The table below gives the density, effective electron mass, band gap and effective hole mass of 18 crystals that contain beryllium. I calculated all values with r2SCAN in the unnamed code.

```
crystal         structure  density (g/cm³)  electron mass (mₑ)  band gap (eV)  hole mass (mₑ)
Mg4BeSe5              I-4            3.436               0.212          3.457            0.53
BeCd5Te4Se2          P3m1            5.540               0.120          0.721            0.31
La2BeAs2Te          P-6m2            4.593               0.706          1.562            0.50
BeCd4Te4Se            R3m            5.544               0.126          1.016            0.25
ZnBeS2                R3m            3.386               0.402          3.294            0.49
BeCd4Se5              I-4            5.456               0.126          1.487            0.29
BeCd2Se3             P3m1            5.252               0.143          1.402            0.36
ZnBeS2              I-42d            3.423               0.393          3.562            0.61
BeAl2O4            P2_1/m            2.926               0.446          5.193            2.33
BeCd2Se2S           I-4m2            5.003               0.170          1.722            0.35
ZnBe2CdSe4             Cm            5.040               0.188          2.410            0.40
ZnBe3Te2S2            R3m            4.322               0.396          2.071            0.36
Zn4BeSe5              I-4            5.140               0.152          2.351            0.32
MgBeC        half-Heusler            2.524               0.287          1.284            0.41
Be2GaCuS4           I-42m            3.532               0.507          2.482            0.66
Zn4BeTe2Se3          Imm2            5.318               0.147          1.753            0.31
BeSn2Pb3Te6          C2/m            7.051               0.169          0.317            0.23
Be3CoO4             I-42m            3.919               1.075          1.726            6.29
```

The table shows a general trend of lower densities in crystals with larger effective hole masses. Be3CoO4 does not fit this tendency: its effective hole mass is larger than that of MgBeC (6.29 mₑ against 0.41 mₑ), yet its density is higher (3.919 g/cm³ against 2.524 g/cm³).

Be2GaCuS4 and ZnBeS2 (R3m) form another exception. In my results the effective hole mass of Be2GaCuS4 is 0.66 mₑ and that of ZnBeS2 (R3m) is 0.49 mₑ, making it the larger effective hole mass of the two. The density of Be2GaCuS4, however, is 3.532 g/cm³, which is higher than the 3.386 g/cm³ found for ZnBeS2 (R3m). Of the crystals in the table, BeSn2Pb3Te6 has the highest density (7.051 g/cm³) and MgBeC the lowest (2.524 g/cm³).